Bulk modulus, Young's modulus, formation energy and maximum zone-centre phonon frequency without LO shift of crystals that contain oxygen

The table lists the bulk modulus, Young's modulus, formation energy and maximum zone-centre phonon frequency without LO shift of 15 crystals that contain oxygen. All values were calculated with SevenNet-l3i5 in SevenNet 0.13.0.

```
crystal            structure  bulk modulus (GPa)  Young's modulus (GPa)  formation energy (eV/atom)  max. phonon at Γ, no LO shift (cm⁻¹)
Ba3HfNb2O9            P4/mmm                 162                 206.62                      -2.956                                621.82
SrHfTiPbO6              Pmm2                 122                 134.32                      -2.843                                757.41
Sr2AgO4               I4/mmm                 100                 113.79                      -1.564                                559.54
ZrGeO4                  Cmmm                 204                 254.58                      -2.384                                739.84
CdCu2SnO4              P-3m1                  94                  61.24                      -0.788                                710.45
Ba2TiPbO6              Fm-3m                 137                 194.12                      -2.390                                686.78
Sr3HfNb2O9             P-3m1                 168                 181.25                      -2.932                                771.01
HfZn2SnO6                 R3                 163                 183.26                      -2.081                                697.95
NaAgO                 P4/mmm                  53                  69.81                      -0.711                                484.73
HfNbPb2O6               I4/m                 155                 133.07                      -2.222                                709.01
BaTiO3      cubic perovskite                 162                 245.72                      -3.081                                454.91
Cu2SiSnO4              P-3m1                 143                  85.42                      -0.965                                644.11
NaNb4O5F              P4/mmm                 148                 150.72                      -2.213                                605.43
Cu5Au3O4                  C2                  89                  15.88                      -0.266                                620.61
LuScAlBiO6                R3                 144                 169.48                      -2.751                                652.67
```

Sort the crystals by Young's modulus. The bulk modulus then mostly grows as well. So a higher Young's modulus tends to mean a higher bulk modulus. Ba2TiPbO6 has a higher Young's modulus than HfNbPb2O6 (194.12 GPa against 133.07 GPa). Yet its bulk modulus is lower: 137 GPa against 155 GPa.

Compare Ba3HfNb2O9 and Sr3HfNb2O9 as well. The Young's modulus is 206.62 GPa for Ba3HfNb2O9 and 181.25 GPa for Sr3HfNb2O9. The higher Young's modulus thus belongs to Ba3HfNb2O9. Even so, the bulk modulus of Ba3HfNb2O9 (162 GPa) is lower than that of Sr3HfNb2O9 (168 GPa). ZrGeO4 has the highest Young's modulus in the table, 254.58 GPa. The lowest Young's modulus belongs to Cu5Au3O4, with 15.88 GPa.